## Point defects in crystals that contain niobium: calculated defect formation energy, density of states near the Fermi level, outward shift of the neighbours and maximum shift of a host atom

The table below gives the defect formation energy, density of states near the Fermi level, outward shift of the neighbours and maximum shift of a host atom for 9 point defects in crystals that contain niobium. All values were obtained from PBE calculations carried out in VASP.

| crystal | crystal structure | defect | defect formation energy (eV) | DOS within 0.4 eV of the Fermi level (states/eV per atom) | mean outward shift of neighbours (Å) | max. shift of a host atom (Å) |
|---|---|---|---|---|---|---|
| TaNb2C3 | Immm | C vacancy (site 1 of 2), cell of 29 atoms | 0.27 | 0.370 | 0.089 | 0.107 |
| NbWSi4 | C2/m | Si-on-W antisite, cell of 36 atoms | 3.55 | 0.249 | 0.072 | 0.096 |
| Ti4NbN5 | C2/m | N vacancy (next to 1 Nb and 5 Ti), cell of 29 atoms | 2.30 | 0.449 | 0.078 | 0.092 |
| NbRu3 | Cu3Au type | Ru-on-Nb antisite, cell of 32 atoms | 1.33 | 1.085 | -0.056 | 0.056 |
| TaNbAl6 | C2/m | Ta-on-Al antisite (next to 8 Al, 3 Nb and 1 Ta), cell of 24 atoms | 1.77 | 0.321 | -0.003 | 0.049 |
| Zr3NbC4 | R-3m | Zr-on-Nb antisite, cell of 32 atoms | -0.61 | 0.224 | 0.043 | 0.043 |
| NbH2 | fluorite | H vacancy, cell of 23 atoms | 0.00 | 0.359 | -0.025 | 0.025 |
| Nb2AlC | P6_3/mmc | C vacancy, cell of 31 atoms | 2.54 | 0.438 | 0.009 | 0.019 |
| NbW2 | I4/mmm | W-on-Nb antisite, cell of 27 atoms | -0.13 | 0.417 | -0.017 | 0.018 |

Within this set, the outward shift of the neighbours and the density of states near the Fermi level show no clear relation to each other. Of all entries, the density of states near the Fermi level is highest for the Ru-on-Nb antisite in NbRu3, at 1.085 states/eV per atom, and lowest for the Zr-on-Nb antisite in Zr3NbC4, at 0.224 states/eV per atom.